The table below lists the calculated band gaps of 10 crystals with the fluorite structure, obtained with r2SCAN+rVV10 in VASP 6.6.1. The crystal structures used here had previously been relaxed with PBEsol. Only the mean atomic mass was obtained without calculation, simply from the formula.

```
crystal  band gap (eV)  mean atomic mass (u)
RuGe2              0.0                    82
HfO2               4.3                    70
TiBr2              1.7                    69
SnO2               0.6                    50
CdF2               3.7                    50
NbSi2              0.0                    50
TiCl2              1.8                    40
TiF2               1.2                    29
TiO2               1.5                    27
TiH2               0.0                    17
```

Consider the series TiF2 1.2 eV, TiCl2 1.8 eV, TiBr2 1.7 eV. One element moves down its group at each step, yet the band gap does not change in one direction throughout. No clear connection between mean atomic mass and band gap can be read from these values.